# Crystals of space group Fm-3m, calculated bulk modulus, refractive index and elastic constant C44

We calculated the bulk modulus, refractive index and elastic constant C44 of 10 crystals of space group Fm-3m with PBEsol, using VASP 6.6.1. The results are collected in the table.

```
crystal    bulk modulus (GPa)  long-wavelength refractive index  C44 (GPa)
BaTi2PbO6               184.2                              2.78        115
Ba2TiSiO6               193.0                              2.37        162
Ca2NbAlO6               186.0                              2.16        102
Ca2TaAlO6               189.3                              2.10        103
Ca2HfGeO6               188.6                              2.07         67
Cs2PdCl6                 11.8                              1.87          8
Na2PtH6                  25.4                              1.85         18
K2PtH6                   17.9                              1.70         10
Cs2PtH6                  14.3                              1.69          6
Rb2PtH6                  16.1                              1.67          8
```

The refractive index ranged from 1.67 for Rb2PtH6 to 2.78 for BaTi2PbO6. In most cases, the crystals with the higher refractive index also showed the higher elastic constant C44.

Cs2PdCl6 and K2PtH6 went against the tendency. The refractive index was higher for Cs2PdCl6 (1.87) than for K2PtH6 (1.70), while the elastic constant C44 of Cs2PdCl6 (8 GPa) was lower than that of K2PtH6 (10 GPa). Replacing one element by heavier members of its group gave the series Na2PtH6 1.85, K2PtH6 1.70, Rb2PtH6 1.67, Cs2PtH6 1.69. The refractive index did not move consistently in either direction. For the 5 crystals that contain oxygen, the mean refractive index came to 2.30, compared with 1.76 for the others.